### Tabulated volume per atom and minimum optical phonon frequency of crystals that contain cobalt

Listed below are 10 crystals that contain cobalt together with their volume per atom and minimum optical phonon frequency. These values were obtained from SevenNet-0 calculations in SevenNet 0.13.0.

```
crystal	structure	volume per atom (Å³)	min. optical phonon at Γ (cm⁻¹)
Co3NiC2	Pm	9.27	129.60
VMnAlCo	F-43m	12.16	109.22
Ti2CoCu	P4/mmm	13.67	103.60
ZrCo2	cubic Laves	13.85	95.81
Al2FeCo	Pmc2_1	12.07	75.43
Co2NiGe6	P-3m1	15.40	49.31
Fe2Co3Pt3	R-3m	13.03	42.84
CoAuSb4	P2/m	23.79	34.01
Co4GeSn	P-6m2	12.75	-97.66
BaSrCo2O6	P4/mmm	12.15	-282.90
```

Comparing minimum optical phonon frequency with volume per atom across the table does not reveal a consistent trend. The minimum optical phonon frequency ranges from -282.90 cm⁻¹ for BaSrCo2O6 to 129.60 cm⁻¹ for Co3NiC2. The phonon frequencies below follow the usual convention, in which an imaginary frequency is reported as a negative value. Where one appears, the structure is not stable in the form considered.